Using optB86b-vdW in VASP 6.6.1, we calculated the mean nearest-neighbour distance, effective hole mass and minimum direct gap of 9 crystals of four elements, and the results are collected in the table below. The figure for mean atomic mass is no product of the calculations: the formula fixes it.

| crystal | mean nearest-neighbour distance (Å) | mean atomic mass (u) | hole mass (mₑ) | minimum direct gap (eV) |
|---|---|---|---|---|
| Ga4TeSeS2 (P3m1) | 2.450 | 68.7 | 0.25 | 0.311 |
| Y2Sc5GaN8 (C222) | 2.251 | 36.5 | 0.34 | 0.353 |
| Y2Sc5InN8 (C222) | 2.255 | 39.3 | 0.38 | 0.495 |
| TiPtSe2S2 (Pm) | 2.425 | 77.5 | 0.66 | 0.581 |
| LiAuH2S2 (Pm) | 1.718 | 45.0 | 0.37 | 0.735 |
| BeCdSeS (P3m1) | 2.299 | 58.1 | 0.36 | 0.939 |
| Al4TeSeS2 (P3m1) | 2.453 | 47.3 | 0.31 | 1.132 |
| HfPbSO2 (P4/mmm) | 2.326 | 89.9 | 0.30 | 1.523 |
| Al3Ga3WO12 (R3) | 1.899 | 35.0 | 2.25 | 3.094 |

The mean nearest-neighbour distance and the mean atomic mass move together for most of these crystals, a larger mean nearest-neighbour distance generally coming with a higher mean atomic mass. One pair that breaks the pattern is Al4TeSeS2 and HfPbSO2. Although Al4TeSeS2 has a larger mean nearest-neighbour distance (2.453 Å, compared with 2.326 Å for HfPbSO2), its mean atomic mass is lower (47.3 u, compared with 89.9 u).

Of all the crystals here, Al4TeSeS2 has the largest mean nearest-neighbour distance, at 2.453 Å, and LiAuH2S2 the smallest mean nearest-neighbour distance, at 1.718 Å. BeCdSeS and HfPbSO2 have almost the same mean nearest-neighbour distance, 2.299 Å and 2.326 Å, yet their mean atomic mass differs clearly: 58.1 u against 89.9 u.

Calculations of this type do not settle whether every crystal listed here can be made, and some of them are purely hypothetical.